Here are 8 single layers, each with its band gap and ionisation energy. The numbers come from calculations with rVV10, run in VASP 6.6.1. The atomic positions and cells come from an earlier relaxation with PBEsol.

```
crystal  band gap (eV)  ionisation energy (eV)
AlBN2             3.10                     5.3
As4Se5S           0.72                     5.3
AlN               2.73                     5.4
Sb4Se5S           0.47                     5.4
Bi4Se5S           0.82                     6.0
GeSiO3            4.23                     6.0
PtO2              1.72                     7.0
SnO2              2.68                     8.5
```

Sorting the crystals by ionisation energy does not sort them by band gap in any recognisable way. On average, the band gap is 0.67 eV for the 3 crystals that contain sulfur. For the rest, it is 2.89 eV. Of all the crystals here, GeSiO3 has the largest band gap, at 4.23 eV. Sb4Se5S has the smallest, at 0.47 eV. A similar ionisation energy does not guarantee a similar band gap. As4Se5S and AlN show this, with ionisation energy values of 5.3 eV and 5.4 eV but band gap values of 0.72 eV and 2.73 eV.